Below are 9 boron-doped crystals with their distance to the site's neighbours and substitution energy. We computed them with MACE-MPA-0, using MACE 0.3.16.

| crystal | crystal structure | defect | mean distance to neighbours (Å) | substitution energy (eV) |
|---|---|---|---|---|
| Nb2CS | P6_3/mmc | B-doped, cell of 32 atoms | 2.2438 | -0.44 |
| Si7C | P-43m | B-doped, cell of 32 atoms | 1.7327 | 0.31 |
| Nb2C | CdI2 type | B-doped, cell of 27 atoms | 2.2474 | 0.41 |
| Ni2SeS | P-6m2 | B-doped, cell of 36 atoms | 2.0299 | 0.84 |
| Zr2HfCN2 | P-3m1 | B-doped, cell of 24 atoms | 2.3361 | 0.86 |
| Si4Ge | R-3m | B-doped, cell of 40 atoms | 2.1272 | 0.93 |
| C | I4_1/amd | B-doped, −1% biaxial strain in the (001) plane, cell of 32 atoms | 1.5859 | 1.00 |
| Zr3TaAl2C2 | P3m1 | B-doped, cell of 32 atoms | 2.3230 | 1.04 |
| TaN | WC type | B-doped, cell of 36 atoms | 2.2410 | 2.54 |

Knowing the substitution energy of a crystal here does not tell much about its distance to the site's neighbours. The distance to the site's neighbours is largest for B-doped Zr2HfCN2, with 2.3361 Å, and smallest for B-doped C, with 1.5859 Å.

Defect energies are for neutral defects, with atoms exchanged with the pure elements.